# Calculated mean nearest-neighbour distance and transverse speed of sound for crystals of space group Pn-3m

This brief covers 10 crystals of space group Pn-3m. The mean nearest-neighbour distance and transverse speed of sound in the table come from my PET-OMAD-S calculations in UPET 0.3.1.

```
crystal,mean nearest-neighbour distance (Å),transverse speed of sound (km/s)
Au2Se,2.38,0.88
GaCd3Pt2,2.71,1.03
Ga3CdPt2,2.62,1.24
Na3LiTe2,3.07,1.65
NaLi3Te2,2.91,1.74
Al3GaAu2,2.61,1.86
KNa3O2,2.51,2.04
Ni2SiGe3,2.42,2.25
Ca3MgGe2,3.02,2.60
NaLi3S2,2.58,3.00
```

NaLi3S2 has the highest transverse speed of sound here (3.00 km/s), while Au2Se has the lowest (0.88 km/s). Sorting by transverse speed of sound does not bring the mean nearest-neighbour distance into any recognisable order. Averaged over the 3 crystals that contain gallium, the transverse speed of sound is 1.38 km/s, against 2.02 km/s for the rest.